## A comparison of density of states near the Fermi level and volume per atom across crystals that contain carbon

The table below lists the density of states near the Fermi level and volume per atom of 14 crystals that contain carbon, as calculated with LDA in CP2K 2026.2.

| crystal | DOS within 0.2 eV of the Fermi level (states/eV per atom) | volume per atom (Å³) |
|---|---|---|
| KTi2PC (P4mm) | 0.3 | 20.73 |
| GeSn2C (Pmn2_1) | 0.1 | 20.40 |
| Tl4C3 (R-3m) | 0.2 | 18.71 |
| Si4Ge3C (Amm2) | 0.1 | 17.57 |
| SiSnC (Cm) | 0.3 | 16.07 |
| MgAl2GeC (P3m1) | 0.2 | 14.98 |
| Si2GeC (Cm) | 0.1 | 14.62 |
| Si3C (P-4m2) | 0.1 | 14.20 |
| InC (rock salt) | 0.5 | 13.27 |
| MgInB2C2 (Pmm2) | 0.2 | 11.48 |
| SiC (Ama2) | 0.2 | 10.78 |
| MoC (P6_3/mmc) | 0.3 | 10.11 |
| TiVC2 (P4/mmm) | 0.4 | 9.06 |
| SiC (rock salt) | 0.1 | 7.98 |

Within this set of crystals, the volume per atom does not appear to depend on the density of states near the Fermi level in any systematic way. The 4 crystals that contain germanium have a mean volume per atom of 16.89 Å³, compared with 13.24 Å³ for the remainder.